The data cover 7 crystals that contain bismuth. Their formation energies were computed in GPAW at the PBEsol level. The column with the mean atomic mass comes from the formula alone.

```
crystal            mean atomic mass (u)  formation energy (eV/atom)
TiPb2BiO6 (Fm-3m)                    77                      -1.583
AuBiF4 (Cmmm)                        80                      -1.499
LiBiPCl (Pmn2_1)                     71                      -0.810
GeBi2Te2S2 (Imm2)                   116                      -0.140
AgBiTe2 (R-3m)                      143                      -0.132
AuBiS2 (R-3m)                       118                      -0.113
AlGa2Bi3 (P-3m1)                    132                       0.122
```

The largest value of the formation energy is 0.122 eV/atom, for AlGa2Bi3. The smallest is -1.583 eV/atom, for TiPb2BiO6. The formation energy and the mean atomic mass tend to rise together. Where the formation energy is higher, the mean atomic mass is mostly higher too. Against the trend, the mean atomic mass of LiBiPCl is lower than that of TiPb2BiO6, at 71 u against 77 u. This holds although the formation energy of LiBiPCl is higher, at -0.810 eV/atom against -1.583 eV/atom.